Using CP2K 2026.2 with LDA, the ionisation energy, band gap and electron affinity were computed for 14 films that contain gallium. The table below summarises the results. The crystal structures had been relaxed with PBEsol before these calculations were made.

```json
[
  {"crystal": "ScGaN2(11-20)", "crystal structure": "R-3m", "film": "7.8 Å", "ionisation energy (eV)": 4.274, "band gap (eV)": 0.8, "electron affinity (eV)": 3.5},
  {"crystal": "GaAlSb2(11-20)", "crystal structure": "R3m", "film": "4.3 Å", "ionisation energy (eV)": 5.137, "band gap (eV)": 1.2, "electron affinity (eV)": 4.0},
  {"crystal": "GaSb(10-10)", "crystal structure": "wurtzite", "film": "3.7 Å", "ionisation energy (eV)": 5.087, "band gap (eV)": 1.2, "electron affinity (eV)": 3.9},
  {"crystal": "GaInP2(11-20)", "crystal structure": "R3m", "film": "8.0 Å", "ionisation energy (eV)": 5.463, "band gap (eV)": 1.2, "electron affinity (eV)": 4.2},
  {"crystal": "GaAs(10-10)", "crystal structure": "wurtzite", "film": "3.5 Å", "ionisation energy (eV)": 5.352, "band gap (eV)": 1.7, "electron affinity (eV)": 3.7},
  {"crystal": "Al4GaP5(100)", "crystal structure": "Imm2", "film": "5.8 Å", "ionisation energy (eV)": 5.659, "band gap (eV)": 0.3, "electron affinity (eV)": 5.4},
  {"crystal": "GaAlN2(100)", "crystal structure": "Pmn2_1", "film": "7.9 Å", "ionisation energy (eV)": 6.036, "band gap (eV)": 2.2, "electron affinity (eV)": 3.8},
  {"crystal": "GaIn2As3(11-20)", "crystal structure": "P3m1", "film": "4.2 Å", "ionisation energy (eV)": 5.238, "band gap (eV)": 1.5, "electron affinity (eV)": 3.8},
  {"crystal": "GaB3P4C8(110)", "crystal structure": "–", "film": "11 Å, Ga at the surface", "ionisation energy (eV)": 5.037, "band gap (eV)": 0.2, "electron affinity (eV)": 4.8},
  {"crystal": "Ga3AlN4(010)", "crystal structure": "Cm", "film": "7.9 Å", "ionisation energy (eV)": 6.098, "band gap (eV)": 1.9, "electron affinity (eV)": 4.2},
  {"crystal": "VGaC2(11-20)", "crystal structure": "R3m", "film": "6.6 Å", "ionisation energy (eV)": 4.571, "band gap (eV)": 0.4, "electron affinity (eV)": 4.2},
  {"crystal": "Al2Ga2P2NCl3(100)", "crystal structure": "–", "film": "10 Å, N at the surface", "ionisation energy (eV)": 6.639, "band gap (eV)": 2.0, "electron affinity (eV)": 4.6},
  {"crystal": "Ga2AsN(11-20)", "crystal structure": "R3m", "film": "3.6 Å", "ionisation energy (eV)": 5.566, "band gap (eV)": 2.0, "electron affinity (eV)": 3.5},
  {"crystal": "GaInO3(0001)", "crystal structure": "R-3", "film": "9.4 Å", "ionisation energy (eV)": 6.865, "band gap (eV)": 1.8, "electron affinity (eV)": 5.1}
]
```

No crystal in the table exceeded GaAlN2(100) in band gap (2.2 eV), and none fell below GaB3P4C8(110) (0.2 eV). The ionisation energy and the band gap generally rose together: a higher ionisation energy mostly went with a larger band gap. One exception was Al4GaP5(100), whose ionisation energy of 5.659 eV was higher than the 5.137 eV of GaAlSb2(11-20), while its band gap, 0.3 eV, was smaller than that of GaAlSb2(11-20), 1.2 eV. The crystals GaSb(10-10) and GaB3P4C8(110) had nearly the same ionisation energy (5.087 eV and 5.037 eV) but clearly different values of band gap (1.2 eV and 0.2 eV).